Crystals of space group P-6m2: density of states near the Fermi level, density and mean nearest-neighbour distance

The table lists density of states near the Fermi level, density and mean nearest-neighbour distance for 10 crystals of space group P-6m2, calculated with PBEsol in GPAW 26.7.0.

```
crystal     DOS within 0.2 eV of the Fermi level (states/eV per atom)  density (g/cm³)  mean nearest-neighbour distance (Å)
LiMg2                                                            0.44            1.436                                 3.07
CaGa5                                                            0.55            5.227                                 2.81
HfNb3                                                            1.35           10.125                                 2.91
Ca2Cu2AsP                                                        0.15            4.626                                 2.58
Fe3Ni3Sn2                                                        0.84            9.384                                 2.52
CoNiPd2Ge2                                                       0.59           10.171                                 2.47
SiPb3                                                            0.59            9.807                                 3.01
Cu3Mo                                                            0.64            9.424                                 2.55
Hg3Ge3B2C2                                                       0.30            8.905                                 2.19
Fe4TeSeS2                                                        1.01            7.549                                 2.34
```

Sorting by mean nearest-neighbour distance leaves the density without a clear pattern. Mean nearest-neighbour distance barely separates Ca2Cu2AsP from Cu3Mo (2.58 Å, 2.55 Å). Density does: 4.626 g/cm³ against 9.424 g/cm³. The mean nearest-neighbour distance is largest for LiMg2, at 3.07 Å, and smallest for Hg3Ge3B2C2, at 2.19 Å.